We ran LDA calculations in VASP on 7 crystals of two elements, and what you see in the table are the resulting density of states near the Fermi level and Fermi velocity. Just so it's clear, the relaxation of the structures was done earlier, with r2SCAN.

| crystal | structure | DOS within 0.2 eV of the Fermi level (states/eV per atom) | mean Fermi velocity (×10⁵ m/s) |
|---|---|---|---|
| In2Ir | antifluorite | 0.50 | 8.2 |
| ThSb | rock salt | 0.76 | 5.9 |
| IrW | Pmma | 0.62 | 5.9 |
| MnPt3 | Cu3Au type | 0.89 | 3.6 |
| CoS | NiAs type | 0.84 | 3.2 |
| MgSc | CsCl type | 1.31 | 2.9 |
| TiPd | Pmma | 1.23 | 2.8 |

Among these crystals, MgSc has the highest density of states near the Fermi level, 1.31 states/eV per atom, while In2Ir has the lowest, 0.50 states/eV per atom. A crystal with a higher density of states near the Fermi level here usually has a lower Fermi velocity, though it isn't a strict rule. If you compare MnPt3 with CoS, it goes against the trend. MnPt3 has the higher density of states near the Fermi level (0.89 states/eV per atom against 0.84 states/eV per atom), and still its Fermi velocity (3.6 ×10⁵ m/s) is higher than that of CoS (3.2 ×10⁵ m/s).